For 11 point defects in crystals that contain gallium, distance to the site's neighbours and change in volume per atom were calculated with PET-OMat-S using UPET and are tabulated below.

| crystal | crystal structure | defect | mean distance to neighbours (Å) | change in volume (%) |
|---|---|---|---|---|
| Zn2GaCuS4 | I-42m | Si-doped, cell of 32 atoms | 2.1876 | -0.7 |
| GaInSe3 | R32 | Al-doped, cell of 30 atoms | 2.6093 | -0.5 |
| AlGaO3 | C2/m | 25% Mg | 1.9411 | 1.6 |
| La2AlGaO6 | R-3 | Ca-doped, cell of 30 atoms | 2.3829 | -0.7 |
| Al2GaInP4 | P-42m | Sn-doped, cell of 32 atoms | 2.5287 | -0.1 |
| AlGaSbAs | Pmm2 | Sn-doped, cell of 32 atoms | 2.7612 | 1.6 |
| ScGaCu2O4 | P-3m1 | Ti-doped, cell of 32 atoms | 2.0646 | 0.7 |
| GaIn2P3 | I-4m2 | Cd-doped, −1% biaxial strain in the (001) plane, cell of 30 atoms | 2.5606 | 0.8 |
| MnGa4 | Im-3m | Cu-doped, cell of 30 atoms | 2.5185 | -0.7 |
| GaIn3P4 | Amm2 | 16.7% Sn | 2.5684 | 0.7 |
| ZnGa2S4 | P-42m | Ag-doped, cell of 28 atoms | 2.5014 | 1.9 |

Distance to the site's neighbours and change in volume per atom show no clear relation in this table. Sn-doped Al2GaInP4 and Ag-doped ZnGa2S4 have nearly the same distance to the site's neighbours (2.5287 Å and 2.5014 Å) but a clearly different change in volume per atom (-0.1 % and 1.9 %).